This table holds calculated work function and density of states near the Fermi level for 13 films with (0001) faces. The calculations used LDA as implemented in GPAW 26.7.0. Before these calculations, each structure was relaxed with PBE.

| crystal | crystal structure | film | work function (eV) | DOS within 0.2 eV of the Fermi level (states/eV per atom) |
|---|---|---|---|---|
| In3Pd2(0001) | P-3m1 | 16.9 Å | 4.4 | 0.393 |
| Zr(0001) | P6/mmm | 14.7 Å | 3.7 | 1.187 |
| Ti(0001) | hcp | 13.9 Å | 4.6 | 1.536 |
| Al2Tl3(0001) | – | 14 Å, Al at the surface | 4.1 | 0.479 |
| Co(0001) | P6_3/mmc | 14.1 Å | 5.3 | 0.930 |
| Li5Sn2(0001) | R-3m | 6.6 Å | 2.7 | 0.438 |
| Sn(0001) | P6_3/mmc | 15.4 Å, H-capped | 4.7 | 0.028 |
| Ag(0001) | – | 7 Å, Ag at the surface | 4.9 | 0.304 |
| Tl3Cd2(0001) | – | 14 Å, Cd at the surface | 4.2 | 0.632 |
| Hf3Sb(0001) | P6_3/mmc | 7.7 Å | 4.3 | 1.087 |
| NbGe2(0001) | P6_222 | 9.1 Å | 4.5 | 0.885 |
| Mg3Au(0001) | P6_3/mmc | 8.6 Å | 3.4 | 0.368 |
| LuY(0001) | – | 11 Å, Y at the surface | 3.5 | 2.269 |

For LuY(0001) the density of states near the Fermi level is 2.269 states/eV per atom, the highest density of states near the Fermi level listed. For Sn(0001) it is 0.028 states/eV per atom, the lowest density of states near the Fermi level listed. Sorting by the work function gives no recognizable order in the density of states near the Fermi level.